# Calculated distance to the site's neighbours and change in volume per atom of point defects in crystals that contain rubidium

Here you will find 12 point defects in crystals that contain rubidium, each with its distance to the site's neighbours and change in volume per atom. None of these values are measured. They come from PET-OMat-S+D3(BJ) calculations run in UPET.

| crystal | crystal structure | defect | mean distance to neighbours (Å) | change in volume (%) |
|---|---|---|---|---|
| RbLi2H3 | P-3m1 | Cd-doped, cell of 24 atoms | 2.12 | 1.37 |
| Rb2AgMoCl6 | Fm-3m | S-doped, cell of 30 atoms | 2.34 | −0.46 |
| CsRbSiAs2 | Ima2 | Se-doped, cell of 30 atoms | 2.48 | 0.03 |
| RbAuO | I4/mmm | 8.33% F | 2.51 | 1.55 |
| Rb2MnCl6 | Fm-3m | I-doped, cell of 36 atoms | 2.66 | 2.38 |
| CsRb3H4 | Pm-3m | Na-doped, cell of 32 atoms | 2.68 | −5.09 |
| Rb2MnS2 | Ibam | Au-doped, cell of 30 atoms | 2.75 | 2.27 |
| RbCdF3 | cubic perovskite | Ba-doped, cell of 40 atoms | 2.96 | 0.46 |
| RbNaHI | P4mm | 25% Te | 3.14 | −1.32 |
| RbCl | Cmmm | 12.5% Ba, −1.2% biaxial strain in the (110) plane | 3.30 | 0.23 |
| RbBr | P4/mmm | 6.25% Se, +1% biaxial strain in the (001) plane | 3.48 | 0.35 |
| Rb2CaSnCl6 | R3 | Tl-doped, cell of 30 atoms | 3.56 | 0.42 |

I-doped Rb2MnCl6 has the largest change in volume per atom in the table, at 2.38 %. The smallest change in volume per atom belongs to Na-doped CsRb3H4, at −5.09 %. Knowing the change in volume per atom of a crystal in this table tells you little about its distance to the site's neighbours. Averaging the change in volume per atom over the 3 crystals that contain hydrogen gives −1.68 %. The same average over the other crystals gives 0.80 %.